The band gaps of 6 crystals of two elements were calculated with RPBE in Elk 10.4.9, and the results are collected in the following table. The crystal structures used here had been relaxed beforehand with another method, PBEsol. The mean atomic mass is fixed by the formula, so it is not among the calculated results.

<table>
<tr><th>crystal</th><th>structure</th><th>mean atomic mass (u)</th><th>band gap (eV)</th></tr>
<tr><td>BN</td><td>zinc blende</td><td>12.41</td><td>4.512</td></tr>
<tr><td>AlN</td><td>zinc blende</td><td>20.49</td><td>3.357</td></tr>
<tr><td>GaN</td><td>zinc blende</td><td>41.87</td><td>1.818</td></tr>
<tr><td>InN</td><td>zinc blende</td><td>64.41</td><td>0.000</td></tr>
<tr><td>Rb3W</td><td>Fm-3m</td><td>110.06</td><td>0.000</td></tr>
<tr><td>MnSe</td><td>zinc blende</td><td>66.95</td><td>0.000</td></tr>
</table>

The mean atomic mass and the band gap tend to move in opposite directions: where the mean atomic mass is higher, the band gap is usually smaller. The band gap decreases steadily through the series BN 4.512 eV, AlN 3.357 eV, GaN 1.818 eV, InN 0.000 eV, in which one element descends its group of the periodic table.